Here we collect calculated values of the Poisson's ratio, Young's modulus and maximum zone-centre phonon frequency without LO shift for 11 crystals that contain aluminium. Every value comes from MACE-MPA-0 calculations run in MACE 0.3.16. Some of these crystals exist only on paper, and calculations of this kind do not show whether all of them can be made.

| crystal | Poisson's ratio | Young's modulus (GPa) | max. phonon at Γ, no LO shift (cm⁻¹) |
|---|---|---|---|
| TaAlPt2 (P4/mmm) | 0.338 | 222.8 | 282.2 |
| Al2NiAgRu (I4mm) | 0.334 | 103.7 | 290.1 |
| AlGaIn4As6 (Cm) | 0.317 | 61.8 | 314.0 |
| Al3NiIrRu (P3m1) | 0.310 | 237.3 | 322.9 |
| AlCuPt (P3m1) | 0.352 | 130.9 | 334.6 |
| AlGaW6 (Pm-3) | 0.295 | 355.2 | 344.1 |
| Al2CoPt (P2_1) | 0.289 | 217.2 | 352.3 |
| Ta2Al9W (Fmmm) | 0.235 | 257.1 | 383.7 |
| Al5BSb6 (P3m1) | 0.311 | 65.2 | 445.6 |
| TaNbAl2O8 (Pnc2) | 0.287 | 276.6 | 798.2 |
| ScAlSi2O7 (C2) | 0.307 | 192.7 | 1053.3 |

The Poisson's ratio and the maximum zone-centre phonon frequency without LO shift tend to move in opposite directions: a higher Poisson's ratio mostly goes with a lower maximum zone-centre phonon frequency without LO shift. Compare Al5BSb6 with AlGaW6. The Poisson's ratio is 0.311 for Al5BSb6 and 0.295 for AlGaW6, so Al5BSb6 has the higher Poisson's ratio, but its maximum zone-centre phonon frequency without LO shift is higher: 445.6 cm⁻¹ against 344.1 cm⁻¹.

The Poisson's ratio hardly separates Al5BSb6 (0.311) from ScAlSi2O7 (0.307). The maximum zone-centre phonon frequency without LO shift, by contrast, does: 445.6 cm⁻¹ against 1053.3 cm⁻¹. The maximum zone-centre phonon frequency without LO shift ranges from 282.2 cm⁻¹ for TaAlPt2 up to 1053.3 cm⁻¹ for ScAlSi2O7.